### Data on films with (001) faces: band gap and electron affinity

Listed here are 6 films with (001) faces with their band gap and electron affinity, all calculated with PBEsol using SIESTA. Before these calculations, the crystal structures were relaxed with PBE.

```json
[
  {"crystal": "PtBiTe(001)", "crystal structure": "P2_13", "film": "6.8 Å", "band gap (eV)": 0.277, "electron affinity (eV)": 4.3},
  {"crystal": "ZrHfO4(001)", "crystal structure": "P2_1", "film": "5.3 Å", "band gap (eV)": 2.783, "electron affinity (eV)": 1.0},
  {"crystal": "Ge(001)", "crystal structure": "diamond", "film": "4.3 Å, H-capped", "band gap (eV)": 2.165, "electron affinity (eV)": 3.3},
  {"crystal": "CsGaS2(001)", "crystal structure": "C2/c", "film": "11.0 Å", "band gap (eV)": 2.762, "electron affinity (eV)": 2.2},
  {"crystal": "NaSb(001)", "crystal structure": "P2_1/c", "film": "16.7 Å", "band gap (eV)": 0.638, "electron affinity (eV)": 2.6},
  {"crystal": "LuNbO4(001)", "crystal structure": "P2_1", "film": "5.3 Å", "band gap (eV)": 2.383, "electron affinity (eV)": 1.4}
]
```

At 2.783 eV, the band gap of ZrHfO4(001) is the largest in the table. The band gap of PtBiTe(001), at 0.277 eV, is the smallest. There is a general tendency for a larger band gap to be accompanied by a smaller electron affinity. Ge(001) is an exception: its band gap is larger than that of NaSb(001) (2.165 eV against 0.638 eV), yet its electron affinity is larger (3.3 eV against 2.6 eV).